The table below lists the mean nearest-neighbour distance, formation energy and density of 18 crystals that contain lithium, as calculated with PBEsol in VASP.

| crystal | mean nearest-neighbour distance (Å) | formation energy (eV/atom) | density (g/cm³) |
|---|---|---|---|
| Ba2LiAlO4 (P4/mmm) | 2.064 | -2.5557 | 5.2 |
| Li2ZnCdF6 (R3) | 1.974 | -2.5084 | 4.6 |
| Li2AlCoO4 (C2/m) | 1.940 | -2.2099 | 4.3 |
| Cs2LiGaCl6 (P4/mmm) | 2.600 | -1.6266 | 3.5 |
| LiFeO2 (C2/m) | 1.936 | -1.6006 | 4.6 |
| Li4Fe3NiO8 (R-3m) | 1.962 | -1.5840 | 4.9 |
| BaCaLi2Sb2 (P-3m1) | 2.981 | -0.9758 | 4.5 |
| Li2FeS3 (Cmc2_1) | 2.215 | -0.7121 | 2.5 |
| LiTaSe3 (R-3c) | 2.521 | -0.7102 | 6.4 |
| LiNbAg2S4 (P-42m) | 2.380 | -0.7046 | 3.5 |
| LiTa2AgS6 (Cmmm) | 2.462 | -0.6876 | 5.7 |
| Li4Cu4As3P (Amm2) | 2.462 | -0.4000 | 5.1 |
| LiCS2 (P2_1/c) | 1.834 | -0.3034 | 2.1 |
| Li4Si2PN3 (Amm2) | 1.817 | -0.2791 | 1.6 |
| Li2CdAg3 (P-3m1) | 2.691 | -0.1835 | 7.7 |
| LiAg3 (P6_3/mmc) | 2.806 | -0.1292 | 8.6 |
| LiZnC12 (P6/mmm) | 1.648 | 0.0640 | 2.2 |
| Na2LiH6 (P-62m) | 1.720 | 0.3273 | 1.1 |

The highest formation energy is found for Na2LiH6 and the lowest for Ba2LiAlO4. Sorting the crystals by formation energy gives no recognizable order in the density.

With formation energy values of -0.7121 eV/atom and -0.7102 eV/atom, Li2FeS3 and LiTaSe3 are close in this respect. Their densities, 2.5 g/cm³ and 6.4 g/cm³, are not. Averaged over the 4 crystals that contain oxygen, the formation energy is -1.9876 eV/atom. For the remaining crystals the mean is -0.6307 eV/atom.